### Mean nearest-neighbour distance and surface energy across films that contain zinc, calculated values

This memo covers 10 films that contain zinc. For each one the table gives the mean nearest-neighbour distance and surface energy, calculated with PET-MAD-S 1.6+D3(BJ) in UPET.

```
crystal	crystal structure	film	mean nearest-neighbour distance (Å)	surface energy (J/m²)
BaZnPF(100)	P4/nmm	4.2 Å	2.4275	0.85
ZnAlPS(11-20)	R3m	17.2 Å	2.2952	0.94
ZnS(11-20)	P6_3mc	5.7 Å	2.2653	0.71
Zn3Si2GeN6(10-10)	P31m	14.0 Å	1.7765	1.54
MgZn4SeS4(11-20)	R3m	3.9 Å	2.2744	0.54
ZnCd2Te3(010)	Imm2	13.5 Å	2.6873	0.41
ZnTe(110)	zinc blende	6.6 Å	2.5901	0.51
Zn3Se2S(11-20)	P3m1	4.0 Å	2.3103	0.51
CdZnS2(11-20)	P3m1	3.9 Å	2.3042	0.48
Zn2TeS(11-20)	R3m	8.2 Å	2.3626	0.43
```

The data show an inverse link between surface energy and mean nearest-neighbour distance, although some crystals may not follow it. One exception is BaZnPF(100): its surface energy is higher than that of CdZnS2(11-20) (0.85 J/m² against 0.48 J/m²), yet its mean nearest-neighbour distance is larger (2.4275 Å against 2.3042 Å). ZnAlPS(11-20) and ZnS(11-20) are a second exception: ZnAlPS(11-20) has the higher surface energy (0.94 J/m² against 0.71 J/m²), yet its mean nearest-neighbour distance of 2.2952 Å is larger than the 2.2653 Å of ZnS(11-20).